## Films with (100) faces: computed surface energy, band gap and work function

For 8 films with (100) faces, the surface energy, band gap and work function were obtained from r2SCAN calculations carried out in VASP, and the results are compiled below.

| crystal | crystal structure | film | surface energy (J/m²) | band gap (eV) | work function (eV) |
|---|---|---|---|---|---|
| YAl2N3(100) | P2_1/m | 5.6 Å | 3.147 | 0.0 | 2.9 |
| V8N(100) | P4_2/mnm | 12.9 Å | 2.917 | 0.0 | 4.8 |
| Ta4W(100) | I4/m | 10.9 Å | 3.086 | 0.0 | 4.0 |
| CaPd2Ge2(100) | I4/mmm | 6.4 Å | 1.089 | 0.0 | 3.9 |
| Al2NiPt(100) | I4/mmm | 6.2 Å | 1.499 | 0.0 | 4.9 |
| CoIrSiGe(100) | P2_1 | 9.2 Å | 1.639 | 0.0 | 4.6 |
| CuBiSeO(100) | P4/nmm | 5.8 Å | 0.606 | 0.0 | 4.0 |
| SrCu2Sb2(100) | P4/nmm | 4.5 Å | 0.591 | 0.0 | 3.9 |

The surface energy and the work function of the listed crystals do not appear to be correlated in any clear way. The surface energies range from 0.591 J/m² for SrCu2Sb2(100) to 3.147 J/m² for YAl2N3(100).